Band gap, effective electron mass and median optical transition energy across crystals of space group P4/mmm

Below are calculated values of the band gap, effective electron mass and median optical transition energy for 10 crystals of space group P4/mmm. The method throughout was r2SCAN, run in VASP.

| crystal | band gap (eV) | electron mass (mₑ) | median optical transition energy (eV) |
|---|---|---|---|
| SrCaTi2O6 | 2.30 | 0.595 | 6.3 |
| SrCaZr2O6 | 3.88 | 0.519 | 8.5 |
| ZrGe2SnO6 | 1.67 | 0.307 | 4.8 |
| HfSnPb2O6 | 2.97 | 0.299 | 6.7 |
| Mg3BN3 | 0.63 | 0.298 | 7.8 |
| Sr2SiGeO6 | 1.88 | 0.262 | 11.3 |
| CsMg4AsN2 | 0.85 | 0.209 | 4.9 |
| CaMg2SbN | 0.46 | 0.103 | 3.4 |
| CaMg2PN | 0.64 | 0.102 | 4.1 |
| CaMg2AsN | 0.40 | 0.065 | 3.8 |

For median optical transition energy, the extremes are Sr2SiGeO6 at 11.3 eV and CaMg2SbN at 3.4 eV, the former being the highest and the latter the lowest in the set. Band gap and median optical transition energy broadly go together here: a larger band gap usually comes with a higher median optical transition energy.

It does not hold for ZrGe2SnO6 against Mg3BN3: band gap 1.67 eV against 0.63 eV, but median optical transition energy 4.8 eV against 7.8 eV, so the median optical transition energy of ZrGe2SnO6 is lower. Likewise for HfSnPb2O6 and Sr2SiGeO6, where HfSnPb2O6 has the larger band gap of the two at 2.97 eV (against 1.88 eV for Sr2SiGeO6) but a median optical transition energy of 6.7 eV, which is lower than the 11.3 eV found for Sr2SiGeO6.